## Crystals that contain carbon: density, c-axis product of resistivity and mean free path and mean nearest-neighbour distance

Using the unnamed code with PBEsol, we calculated the density, c-axis product of resistivity and mean free path and mean nearest-neighbour distance of 10 crystals that contain carbon. Here are the numbers.

```
crystal	structure	density (g/cm³)	c-axis product of resistivity and mean free path (×10⁻¹⁶ Ω m²)	mean nearest-neighbour distance (Å)
NbAlCN	P3m1	4.9	16.95	1.9859
TiWC	I-4m2	10.7	16.54	2.0411
VWCN	R3m	11.3	24.12	2.0545
TiWMoC2	R3m	10.2	8.27	2.1033
TiTa2VC2	P3m1	10.6	16.90	2.1146
TiNbC	P3m1	6.4	9.53	2.1340
HfTaC	P3m1	14.1	8.40	2.2091
Zr3CN	R3m	6.8	20.70	2.2609
Zr3C2	R-3m	6.5	43.72	2.2697
HfNbC2	P-6m2	10.2	12.39	2.2839
```

The largest c-axis product of resistivity and mean free path in the table belongs to Zr3C2 (43.72 ×10⁻¹⁶ Ω m²), and the smallest to TiWMoC2 (8.27 ×10⁻¹⁶ Ω m²). Comparing the density with the c-axis product of resistivity and mean free path across the table shows no clear pattern. The density barely differs between TiNbC (6.4 g/cm³) and Zr3C2 (6.5 g/cm³), yet the c-axis product of resistivity and mean free path is 9.53 ×10⁻¹⁶ Ω m² for the first and 43.72 ×10⁻¹⁶ Ω m² for the second. Calculations of this kind do not show whether all of these crystals can be made, and some of them exist only on paper.